**Effective electron mass, band gap and formation energy of crystals that contain aluminium from calculation**

I ran r2SCAN calculations in GPAW for 10 crystals that contain aluminium, and the table gives the effective electron mass, band gap and formation energy that came out of them. Unlike the other columns, the mean atomic mass follows from the formula alone.

```
crystal	electron mass (mₑ)	band gap (eV)	formation energy (eV/atom)	mean atomic mass (u)
Sc2Al3InN6 (C2/m)	0.607	2.65	-1.1869	30.8
YAl3O6 (R3)	0.478	5.92	-3.3424	26.6
AlInB2N4 (Cm)	0.318	1.36	-0.6689	27.4
Al6AsP5 (C222)	0.318	1.82	-0.7327	32.6
MgAlInTe2S2 (C2)	0.278	1.91	-0.9333	69.3
Al5InP4N2 (Pm)	0.250	0.87	-0.6890	33.5
AlCuSeS (Cc)	0.195	1.89	-0.8681	50.4
Al2InP2N (Pm)	0.190	0.51	-0.5772	40.8
Al2CuAgTe4 (Aem2)	0.172	0.61	-0.3932	92.0
AlIn5As6 (Cm)	0.031	0.41	-0.4287	87.6
```

As a tendency, the band gap falls as the formation energy rises in this table. Compare AlInB2N4 with Al5InP4N2. Although AlInB2N4 has the higher formation energy, -0.6689 eV/atom against -0.6890 eV/atom, its band gap of 1.36 eV is larger than that of Al5InP4N2, 0.87 eV.